Maximum gap near the Fermi level and maximum atomic spin moment computed for point defects in crystals that contain nitrogen

Below you will find 9 point defects in crystals that contain nitrogen, each with its maximum gap near the Fermi level and maximum atomic spin moment as calculated in the unnamed plane-wave code with r2SCAN+D4.

```
crystal     crystal structure                                      defect  max. gap near the Fermi level (eV)  max. spin moment of an atom (μB)
GaN               zinc blende                  Cl-doped, cell of 32 atoms                                 1.7                             0.000
AlN               zinc blende                 N vacancy, cell of 53 atoms                                 2.9                             0.016
CuBC4N4                 P-43m                  Al-doped, cell of 40 atoms                                 2.4                             0.094
BN                   wurtzite                  Cl-doped, cell of 72 atoms                                 4.4                             0.162
ZnCN2                   I-42d                  Ga-doped, cell of 48 atoms                                 2.2                             0.189
In5BN6                     Cm            N interstitial, cell of 37 atoms                                 0.2                             0.302
Al2GaInN4                  Cm                   C-doped, cell of 32 atoms                                 1.4                             0.330
AlGa3In2N6               P3m1  In vacancy (site 1 of 2), cell of 35 atoms                                 0.2                             0.570
GaInN2                    R3m                In vacancy, cell of 27 atoms                                 0.7                             0.638
```

As a rough guide, the crystals whose maximum gap near the Fermi level is larger are mostly the ones whose maximum atomic spin moment is smaller. The tendency does not hold for Cl-doped BN and Cl-doped GaN. Although Cl-doped BN has a larger maximum gap near the Fermi level (4.4 eV against 1.7 eV), its maximum atomic spin moment (0.162 μB) is larger than that of Cl-doped GaN (0.000 μB).